The table below gives the effective hole mass, bulk modulus and density for 12 crystals that contain bromine. All numbers come from PBEsol calculations run in VASP 6.6.1.

| crystal | hole mass (mₑ) | bulk modulus (GPa) | density (g/cm³) |
|---|---|---|---|
| In3Br2Cl (P-6m2) | 0.2 | 18.21 | 4.6 |
| Rb3BrO (Pm-3m) | 0.9 | 18.75 | 3.6 |
| In2IBr (C2/m) | 0.2 | 21.12 | 5.6 |
| CaBr2 (Pnnm) | 0.9 | 21.38 | 3.5 |
| CaMgAsBr (Pmm2) | 1.9 | 21.63 | 2.9 |
| Ca2BrCl3 (Pm) | 1.6 | 22.16 | 2.6 |
| Cs2InAgBr2Cl4 (I4/mmm) | 0.5 | 30.48 | 4.4 |
| Cs2Cd2Br3Cl3 (R-3m) | 0.5 | 32.49 | 4.5 |
| NaAg2IBr2 (P3m1) | 0.8 | 34.50 | 5.7 |
| KAg3Br4 (Pm-3m) | 0.6 | 38.62 | 5.6 |
| LiAg3Br4 (Pm-3m) | 0.6 | 46.86 | 6.0 |
| Li3BrO (Pm-3m) | 1.0 | 53.21 | 3.2 |

Crystals with a higher density tend to have a smaller effective hole mass. This is a general trend and not a strict rule. The trend does not hold for LiAg3Br4 and In3Br2Cl. LiAg3Br4 has a density of 6.0 g/cm³, while In3Br2Cl has 4.6 g/cm³. However, LiAg3Br4 has an effective hole mass of 0.6 mₑ, which is larger than the 0.2 mₑ of In3Br2Cl. NaAg2IBr2 and Cs2InAgBr2Cl4 also do not follow the tendency. Of the two, NaAg2IBr2 has the higher density, 5.7 g/cm³ compared with 4.4 g/cm³. Its effective hole mass, however, is larger. It is 0.8 mₑ for NaAg2IBr2 and 0.5 mₑ for Cs2InAgBr2Cl4. I split the table into two groups. The 3 crystals that contain calcium have a mean effective hole mass of 1.5 mₑ. For the rest, the mean is 0.6 mₑ.